Volume per atom, minimum direct gap and effective electron mass in a set of crystals of space group I-42m

The values in the following table are volume per atom, minimum direct gap and effective electron mass for 8 crystals of space group I-42m, all computed with PBE in VASP 6.6.1.

```
crystal    volume per atom (Å³)  minimum direct gap (eV)  electron mass (mₑ)
CaZrAl2O6                10.052                     2.75                 1.2
NaScTi2O6                10.885                     2.08                 1.3
ZnAl2Se4                 24.662                     1.96                 0.2
LiLaSn2O6                13.070                     1.90                 0.3
Li3PSe4                  23.464                     1.87                 1.1
Y2ZnSe4                  28.057                     1.68                 0.7
Rb3NbTe4                 57.716                     1.51                 1.2
Si7Ge                    20.786                     0.70                 0.3
```

Crystals with a larger minimum direct gap tend to have a smaller volume per atom, though not in every case. The tendency does not hold for ZnAl2Se4 and Si7Ge. Although ZnAl2Se4 has the larger minimum direct gap, 1.96 eV compared with 0.70 eV, its volume per atom of 24.662 Å³ is larger than the 20.786 Å³ of Si7Ge.